Crystals of space group P2/m that contain carbon compared by lattice parameter a, lattice parameter b and density

This table covers 11 crystals of space group P2/m that contain carbon. Its columns give the lattice parameter a, lattice parameter b and density, computed with MACE-MPA-0 using MACE.

| crystal | a (Å) | b (Å) | density (g/cm³) |
|---|---|---|---|
| Li3AuB4C4 | 4.761 | 2.764 | 5.001 |
| CrMoC2S2 | 4.947 | 2.948 | 4.889 |
| Ti6CN5 | 5.205 | 3.009 | 5.319 |
| Ta3NbC2 | 5.435 | 3.131 | 13.168 |
| Zr3Ti3V2C4N4 | 5.433 | 3.135 | 6.017 |
| TiTa2NbC4 | 5.448 | 3.141 | 10.403 |
| ZrTa2Mo3C6 | 5.472 | 3.146 | 10.114 |
| HfTaC2 | 5.587 | 3.211 | 13.540 |
| CaAl2C2 | 4.104 | 3.260 | 2.667 |
| CaGa2C2 | 4.092 | 3.348 | 4.445 |
| CaIn2C2 | 4.034 | 3.578 | 5.202 |

Does the lattice parameter b follow the lattice parameter a? In this table, not in any clear way. Look at the 3 crystals that contain calcium. On average their lattice parameter b is 3.395 Å. For the rest it is 3.061 Å.